Calculated mean nearest-neighbour distance, Young's modulus, formation energy and elastic constant C12 of crystals of two elements

For each of 12 crystals of two elements, the table shows the mean nearest-neighbour distance, Young's modulus, formation energy and elastic constant C12. These figures were computed with PET-MAD-S 1.6, using UPET.

\begin{tabular}{lrrrrr}
\hline
crystal & structure & mean nearest-neighbour distance (Å) & Young's modulus (GPa) & formation energy (eV/atom) & C12 (GPa) \\
\hline
Pd3Sn & Cu3Au type & 2.832 & 143 & -0.50 & 107 \\
BeAu & P2\_13 & 2.513 & 142 & -0.13 & 115 \\
AlPt7 & Fm-3m & 2.773 & 179 & -0.35 & 192 \\
LiBi & P4/mmm & 3.188 & 32 & -0.41 & 19 \\
ZnAl7 & R-3m & 2.789 & 88 & 0.01 & 61 \\
WC & wurtzite & 1.981 & 105 & 0.42 & 200 \\
Ag3Au & P4/mmm & 2.909 & 77 & -0.03 & 61 \\
Th2Zn & I4/mcm & 3.048 & 70 & -0.25 & 60 \\
GaPb4 & I4/mmm & 3.322 & 16 & 0.07 & 36 \\
Li3Pb & Fm-3m & 2.883 & 40 & -0.40 & 23 \\
Ta2Mo5 & I4/mmm & 2.742 & 243 & -0.13 & 106 \\
CdSe & rock salt & 2.841 & 78 & -0.66 & 40 \\
\hline
\end{tabular}

At one end of the Young's modulus column stands Ta2Mo5 with 243 GPa. At the other end stands GaPb4 with 16 GPa. The mean nearest-neighbour distance mostly runs against the Young's modulus. A higher Young's modulus usually comes with a smaller mean nearest-neighbour distance. Not every crystal fits. AlPt7 has the higher Young's modulus (179 GPa, against 105 GPa for WC) but the larger mean nearest-neighbour distance (2.773 Å, against 1.981 Å).